## Table of mean nearest-neighbour distance and formation energy for crystals of space group Pm that contain nitrogen

The following table holds calculated mean nearest-neighbour distance and formation energy for 7 crystals of space group Pm that contain nitrogen. We run all calculations with PET-MAD-S 1.6 in UPET.

```
crystal     mean nearest-neighbour distance (Å)  formation energy (eV/atom)
Al2GaInN4                                 1.925                       -0.98
Al2Ga2SbN3                                1.972                       -0.54
Al2Ga2PN3                                 1.982                       -0.82
Al2Ga2AsN3                                1.995                       -0.71
YSc6Ga3N10                                2.140                       -1.52
ScInN2                                    2.259                       -1.07
ZrHf3C2N2                                 2.286                       -1.60
```

Al2Ga2SbN3 shows the highest formation energy in the table, at -0.54 eV/atom, while ZrHf3C2N2 has the lowest, at -1.60 eV/atom. The table shows a tendency for mean nearest-neighbour distance to fall where formation energy rises. Compare Al2Ga2AsN3 with Al2GaInN4: Al2Ga2AsN3 has the higher formation energy, -0.71 eV/atom against -0.98 eV/atom, while its mean nearest-neighbour distance of 1.995 Å is larger than the 1.925 Å of Al2GaInN4. The 4 crystals that contain aluminium have a mean formation energy of -0.76 eV/atom, the others one of -1.40 eV/atom.